# Computed band gap and volume per atom of selected crystals with the spinel structure

For 8 crystals with the spinel structure, the band gap and volume per atom were calculated with PBE, using VASP, and are listed in the table.

| crystal | band gap (eV) | volume per atom (Å³) |
|---|---|---|
| Mn2ZnSe4 | 0.000 | 21.8 |
| K2WO4 | 4.774 | 18.5 |
| FeAl2O4 | 0.000 | 9.9 |
| Mn2ZnTe4 | 0.000 | 27.3 |
| MnGa2O4 | 0.869 | 11.1 |
| Mn2ZnS4 | 0.000 | 16.8 |
| ZnGa2O4 | 2.291 | 10.8 |
| NiRh2S4 | 0.000 | 16.4 |

- Of all entries, FeAl2O4 shows the smallest volume per atom, 9.9 Å³, while Mn2ZnTe4 shows the largest, 27.3 Å³.
- There is no clear connection between the band gap and the volume per atom of these crystals.
- Consider Mn2ZnS4 16.8 Å³, Mn2ZnSe4 21.8 Å³, Mn2ZnTe4 27.3 Å³. Here a single element moves down its group, and each step gives a higher value of the volume per atom.